The table lists the calculated minimum optical phonon frequency, shear modulus, transverse speed of sound and elastic constant C33 of 12 crystals that contain arsenic. All values were obtained with PET-OMat-S in UPET.

```
crystal      structure  min. optical phonon at Γ (cm⁻¹)  shear modulus (GPa)  transverse speed of sound (km/s)  C33 (GPa)
Si3As4          P6_3/m                            -86.7                17.52                               2.2      72.61
Ga2In2BiAs3       P3m1                             21.0                17.67                               1.8      86.63
MnCdAsCl           R3m                             25.4                 7.81                               1.4      45.50
ZnTlAsSe           R3m                             35.5                20.48                               1.8      82.77
Al2Ga3SbAs4        R3m                             39.5                36.45                               2.8     122.17
SrAg2As2        P4/nmm                             40.1                17.62                               1.6      89.94
AlGa3SbAs3        P3m1                             40.1                31.83                               2.6     119.79
Ga5As4N            R3m                             42.4                31.50                               2.5     147.44
AlGa4As5           R3m                             42.6                38.85                               2.9     126.44
Ga5As4P            R3m                             43.2                39.83                               2.9     130.89
Al3CuAs2S2       P-4m2                             72.8                37.62                               3.3     100.25
LaAl2As2         P-3m1                            107.1                29.55                               2.4     128.40
```

Of all entries, Ga5As4P has the highest shear modulus (39.83 GPa) and MnCdAsCl the lowest shear modulus (7.81 GPa). Across the table, the transverse speed of sound mostly increases with the shear modulus. Compared with Si3As4, Ga2In2BiAs3 has a higher shear modulus (17.67 GPa against 17.52 GPa) but a transverse speed of sound that is lower (1.8 km/s against 2.2 km/s). This pair runs against the tendency. The mean shear modulus is 34.86 GPa among the 5 crystals that contain aluminium and 21.78 GPa among the others.

Imaginary phonon frequencies are reported in the table as negative values. Where they occur, the structure is not stable in this form. Calculations of this kind do not show whether all of these crystals can be made. Some exist only on paper.